In this exercise we work with 12 crystals that contain selenium, whose minimum direct gaps were computed at the G0W0@PBE level in VASP 6.6.1. All geometries come from an earlier relaxation with PBEsol. Only the mean atomic mass was obtained without calculation, simply from the formula.

```
crystal     structure  mean atomic mass (u)  minimum direct gap (eV)
KLiH2Se2        P-4m2                    34                     4.32
KLiSe          P4/nmm                    42                     4.27
Zn4SeS3          P3m1                    55                     2.75
Y2SeO2         I4/mmm                    58                     3.77
Zn2SeS             Cm                    60                     2.83
BaLi2Se2       I4/mmm                    62                     2.87
Mg3HgSe2S2       P3m1                    62                     1.95
NaNbSe2      P6_3/mmc                    68                     1.60
Cd2PbSeS2        P3m1                    96                     2.05
ZnCdTeSe         Pmm2                    96                     1.27
Cs2Se3         Cmc2_1                   101                     1.85
InTlTeSe         Ima2                   131                     0.93
```

Minimum direct gap and mean atomic mass tend to move in opposite directions here, a larger minimum direct gap mostly coming with a lower mean atomic mass. Against the tendency, BaLi2Se2 combines a larger minimum direct gap than Zn4SeS3 (2.87 eV against 2.75 eV) with a mean atomic mass that is higher (62 u against 55 u).